### Calculated volume per atom and density for crystals of space group Im-3m that contain nitrogen

For 10 crystals of space group Im-3m that contain nitrogen, volume per atom and density were calculated with PBE, using VASP 6.6.1. The table gives the results.

\begin{tabular}{lrr}
\hline
crystal & volume per atom (Å³) & density (g/cm³) \\
\hline
Na4N & 22.1 & 1.6 \\
La3N & 24.6 & 7.3 \\
Si7N & 13.5 & 3.2 \\
Hf4N & 18.6 & 13.0 \\
B6N & 8.4 & 2.2 \\
Ta4N & 16.6 & 14.8 \\
NbAl4N3 & 12.1 & 4.2 \\
Al6N & 19.4 & 2.2 \\
C4N & 7.4 & 2.8 \\
Cs3N & 44.4 & 3.9 \\
\hline
\end{tabular}

Across these crystals, volume per atom does not follow density in any clear way. Density comes from mean atomic mass over volume per atom. Taking u and Å³, the factor 1.6605 converts the result to g/cm³. The volume per atom ranges from 7.4 Å³ for C4N to 44.4 Å³ for Cs3N.